# Formation energy, density and volume per atom of crystals of two elements

Ran 7 crystals of two elements in VASP with revTPSS. The table lists the resulting formation energy, density and volume per atom. Not computed: mean atomic mass. It is fixed by the formula.

\begin{tabular}{lrrrr}
\hline
crystal & formation energy (eV/atom) & density (g/cm³) & volume per atom (Å³) & mean atomic mass (u) \\
\hline
SiC7 (P-43m) & 0.397 & 3.392 & 6.9 & 14 \\
InN (wurtzite) & 0.114 & 6.732 & 15.9 & 64 \\
InSb (NiAs type) & 0.040 & 7.082 & 27.7 & 118 \\
W2C (CdI2 type) & -0.015 & 17.083 & 12.3 & 127 \\
AgSn (P4mm) & -0.033 & 8.934 & 21.1 & 113 \\
Au2Bi (cubic Laves) & -0.075 & 15.922 & 21.0 & 201 \\
TaAs (WC type) & -0.617 & 12.450 & 17.1 & 128 \\
\hline
\end{tabular}

Most crystals here follow one pattern. The higher the mean atomic mass, the lower the formation energy. A few break it. Compare InSb and AgSn. InSb has the higher mean atomic mass, 118 u against 113 u. But its formation energy is higher, 0.040 eV/atom against -0.033 eV/atom. Formation energy runs from -0.617 eV/atom for TaAs up to 0.397 eV/atom for SiC7.